This table holds the minimum direct gap, mean nearest-neighbour distance and density that I calculated for 12 crystals of space group R-3m. The calculations were done with PBE+D4 in CP2K.

```
crystal,minimum direct gap (eV),mean nearest-neighbour distance (Å),density (g/cm³)
InAgO2,0.898,2.12,6.992
GaP,1.181,2.29,4.115
KLi6BiO6,1.453,2.05,4.150
KBiO2,1.707,2.54,6.583
Sr2NCl,1.923,2.74,4.048
Sr2BrN,1.956,2.79,4.563
SiC,2.035,1.75,3.067
Li4SeS,3.616,2.49,2.336
MgSiN2,5.048,1.99,3.940
CsNaF2,5.411,2.64,3.989
RbNaF2,5.567,2.55,3.399
KNaF2,5.966,2.48,2.577
```

As a rule, the minimum direct gap is smaller where the density is higher, though not in every case. CsNaF2 and SiC are an exception. CsNaF2 has the higher density (3.989 g/cm³ against 3.067 g/cm³). Yet its minimum direct gap is larger, at 5.411 eV against 2.035 eV. The highest density in the table belongs to InAgO2 (6.992 g/cm³), the lowest to Li4SeS (2.336 g/cm³).